**Volume per atom and band gap for crystals that contain indium**

10 crystals that contain indium, volume per atom and band gap. All values calculated with MS2 in VASP 6.6.1.

```
crystal,structure,volume per atom (Å³),band gap (eV)
MgGaInO4,R3m,11.6,2.39
YAlInN3,C2/m,12.1,1.65
TaInO4,P2/c,12.1,3.93
GaInCdO4,R3m,12.8,0.86
YScInN3,Imm2,12.9,1.44
InAg6Sn,Fm-3m,18.0,0.00
LaInPd2,P6_3/mmc,21.6,0.00
GaInSb2,C222,24.6,0.00
InAs,zinc blende,28.4,0.00
In2Sn,antifluorite,29.9,0.00
```

Crystals with a larger band gap mostly have a smaller volume per atom. The tendency does not hold for TaInO4 and MgGaInO4. Although the band gap of TaInO4 (3.93 eV) is larger than that of MgGaInO4 (2.39 eV), its volume per atom (12.1 Å³) is larger than that of MgGaInO4 (11.6 Å³). Crystals that contain oxygen (3 of them) average 2.39 eV in band gap. The remaining crystals average 0.44 eV.